This table lists the mean nearest-neighbour distance and surface energy of 8 films with (111) faces. All values were calculated with PET-OMat-S in UPET.

\begin{tabular}{lrrrr}
\hline
crystal & crystal structure & film & mean nearest-neighbour distance (Å) & surface energy (J/m²) \\
\hline
Ag(111) & fcc & 9.6 Å & 2.9225 & 0.699 \\
Ba(111) & fcc & 14.3 Å & 4.4489 & 0.184 \\
Co(111) & fcc & 10.0 Å & 2.4512 & 2.066 \\
HfRh3(111) & Cu3Au type & 9.0 Å & 2.7042 & 1.935 \\
TiPt3(111) & Cu3Au type & 11.3 Å & 2.7084 & 1.615 \\
YPb3(111) & Cu3Au type & 8.5 Å & 3.2801 & 0.344 \\
GaNi3(111) & Cu3Au type & 4.1 Å & 2.4607 & 1.648 \\
SrF2(111) & fluorite & 10.1 Å & 2.5198 & 0.356 \\
\hline
\end{tabular}

Compare the surface energy with the mean nearest-neighbour distance. On the whole, a higher surface energy comes with a smaller mean nearest-neighbour distance. TiPt3(111) and SrF2(111) break the pattern. TiPt3(111) has the higher surface energy, at 1.615 J/m² against 0.356 J/m². Its mean nearest-neighbour distance, 2.7084 Å, is larger than the 2.5198 Å of SrF2(111).